We calculated the formation energy, maximum zone-centre phonon frequency without LO shift, effective hole mass and lattice parameter a of 6 crystals of space group I-4m2 that contain carbon with PBEsol in VASP, and the table collects the results.

| crystal | formation energy (eV/atom) | max. phonon at Γ, no LO shift (cm⁻¹) | hole mass (mₑ) | a (Å) |
|---|---|---|---|---|
| Y2H2C | -0.1941 | 1525.30 | 0.410 | 4.0881 |
| Si2SnC3 | 0.1643 | 793.32 | 0.432 | 3.2298 |
| In2H2C | 0.7104 | 1329.15 | 0.305 | 4.0759 |
| Lu2H2C | -0.1650 | 1648.73 | 0.469 | 4.0141 |
| Sc2H2C | -0.2397 | 1655.85 | 0.543 | 3.8334 |
| TiSi2C3 | -0.1050 | 820.02 | 0.709 | 3.1449 |

The largest effective hole mass belongs to TiSi2C3, at 0.709 mₑ. The smallest belongs to In2H2C, at 0.305 mₑ. The lattice parameter a and the effective hole mass tend to move in opposite directions: a larger lattice parameter a usually means a smaller effective hole mass. The tendency does not hold for Y2H2C and In2H2C. Although Y2H2C has the larger lattice parameter a, 4.0881 Å compared with 4.0759 Å, its effective hole mass of 0.410 mₑ is larger than the 0.305 mₑ of In2H2C.